Crystals that contain calcium compared by formation energy, band gap and effective hole mass

Values: formation energy, band gap and effective hole mass of 13 crystals that contain calcium, obtained from LDA calculations run in GPAW.

| crystal | structure | formation energy (eV/atom) | band gap (eV) | hole mass (mₑ) |
|---|---|---|---|---|
| Ca2MgCd3Sb4 | Cm | -0.548 | 0.3 | 0.153 |
| SrCaCd4P4 | C2/m | -0.620 | 0.8 | 0.163 |
| Ca2Mg3CdSb4 | Cm | -0.697 | 0.5 | 0.191 |
| CaMg2Sb2 | P-3m1 | -0.766 | 0.6 | 0.207 |
| CaLiP | P-62m | -1.116 | 1.2 | 0.304 |
| Ca4SiBr4 | P-43m | -1.487 | 0.4 | 0.434 |
| Ca4SiI3Br | P-43m | -1.231 | 0.5 | 0.526 |
| Ca2ZnWO6 | I4/m | -2.799 | 2.9 | 0.702 |
| SrCaZnN2 | Cmcm | -0.870 | 0.9 | 0.772 |
| SrCa3Zn2W2O12 | P1 | -2.832 | 3.0 | 0.810 |
| Sr3CaZn2W2O12 | P1 | -2.829 | 3.0 | 0.826 |
| Ca2TiSnO6 | P4/mmm | -2.943 | 3.1 | 1.081 |
| CaZnO2 | P-4m2 | -2.347 | 1.7 | 1.882 |

The effective hole mass is largest for CaZnO2, at 1.882 mₑ, and smallest for Ca2MgCd3Sb4, at 0.153 mₑ. Where the effective hole mass is larger, the formation energy tends to be lower. SrCaZnN2 goes against this: its effective hole mass is larger than that of Ca4SiBr4 (0.772 mₑ against 0.434 mₑ), yet its formation energy is higher (-0.870 eV/atom against -1.487 eV/atom). The 5 crystals that contain oxygen have a mean effective hole mass of 1.060 mₑ, the others one of 0.344 mₑ.